**Values of minimum direct gaps for crystals that contain chlorine**

Calculations with PBE0@PBE in GPAW 26.7.0 yield the minimum direct gaps of the 12 crystals that contain chlorine in the table. Structural relaxation had been carried out separately, with r2SCAN. Unlike the other columns, the mean atomic mass is fixed by the formula alone.

<table>
<tr><th>crystal</th><th>structure</th><th>minimum direct gap (eV)</th><th>mean atomic mass (u)</th></tr>
<tr><td>LiCl</td><td>rock salt</td><td>8.56</td><td>21</td></tr>
<tr><td>NaCl</td><td>rock salt</td><td>7.30</td><td>29</td></tr>
<tr><td>KCl</td><td>rock salt</td><td>7.25</td><td>37</td></tr>
<tr><td>LiAgCl2</td><td>R-3m</td><td>5.27</td><td>46</td></tr>
<tr><td>CsNaCl2</td><td>Cmcm</td><td>6.87</td><td>57</td></tr>
<tr><td>Cs2SnCl6</td><td>Fm-3m</td><td>4.79</td><td>66</td></tr>
<tr><td>Cs2TeCl6</td><td>Fm-3m</td><td>4.35</td><td>67</td></tr>
<tr><td>Cs2YAgCl6</td><td>Fm-3m</td><td>6.77</td><td>68</td></tr>
<tr><td>Cs2NaBiCl6</td><td>Fm-3m</td><td>5.59</td><td>71</td></tr>
<tr><td>Cs2PbCl6</td><td>Fm-3m</td><td>3.28</td><td>76</td></tr>
<tr><td>PbClF</td><td>P4/nmm</td><td>5.26</td><td>87</td></tr>
<tr><td>CsAuCl3</td><td>I4/mmm</td><td>2.00</td><td>87</td></tr>
</table>

The minimum direct gap of LiCl, 8.56 eV, is the largest in the table, and that of CsAuCl3, 2.00 eV, is the smallest. A larger minimum direct gap mostly goes with a lower mean atomic mass. A counterexample is Cs2NaBiCl6, whose minimum direct gap of 5.59 eV is larger than the 4.79 eV of Cs2SnCl6, while its mean atomic mass, 71 u, is higher than the 66 u found for Cs2SnCl6. The series LiCl 8.56 eV, NaCl 7.30 eV, KCl 7.25 eV changes one element down a group, and the minimum direct gap decreases at each step. Although the minimum direct gap of LiAgCl2 (5.27 eV) is close to that of PbClF (5.26 eV), their mean atomic mass differs clearly: 46 u against 87 u.